## Calculated effective electron mass and band gap for crystals that contain aluminium

For 10 crystals that contain aluminium, the table reports the effective electron mass and band gap. These are calculated values: SIESTA was used with AM05 throughout. The crystal structures had been relaxed with PBEsol before these calculations were made. The mean atomic mass depends only on the formula and is listed for reference, not as a calculated result.

| crystal | structure | mean atomic mass (u) | electron mass (mₑ) | band gap (eV) |
|---|---|---|---|---|
| Al2Ga3InAs4N2 | Cm | 58.8 | 0.08 | 0.821 |
| BaAlGaBr2O3 | P-62c | 55.2 | 0.34 | 2.694 |
| BaAlGaCl2O3 | P-62c | 44.1 | 0.36 | 3.200 |
| AlInO3 | R-3c | 38.0 | 0.29 | 2.135 |
| AlInO3 | R3c | 38.0 | 0.29 | 2.423 |
| AlGa2InO6 | R3 | 37.7 | 0.24 | 2.599 |
| CaHfAl2O6 | Imm2 | 36.9 | 1.11 | 4.118 |
| YAlO3 | R32 | 32.8 | 0.40 | 4.449 |
| YAlO3 | cubic perovskite | 32.8 | 0.44 | 2.809 |
| MgZnAl4O8 | F-43m | 23.3 | 0.36 | 4.550 |

In most cases, a crystal whose effective electron mass is larger also has a band gap that is larger, although there are exceptions. Compare YAlO3 (cubic perovskite) with MgZnAl4O8. Although YAlO3 (cubic perovskite) has the larger effective electron mass (0.44 mₑ, against 0.36 mₑ for MgZnAl4O8), its band gap of 2.809 eV is smaller than the 4.550 eV of MgZnAl4O8. The effective electron mass ranges from 0.08 mₑ for Al2Ga3InAs4N2 to 1.11 mₑ for CaHfAl2O6. Averaged over the 4 crystals that contain indium, the effective electron mass is 0.22 mₑ. For the remaining crystals the mean is 0.50 mₑ.

The band gaps from AM05 usually come out smaller than measured band gaps.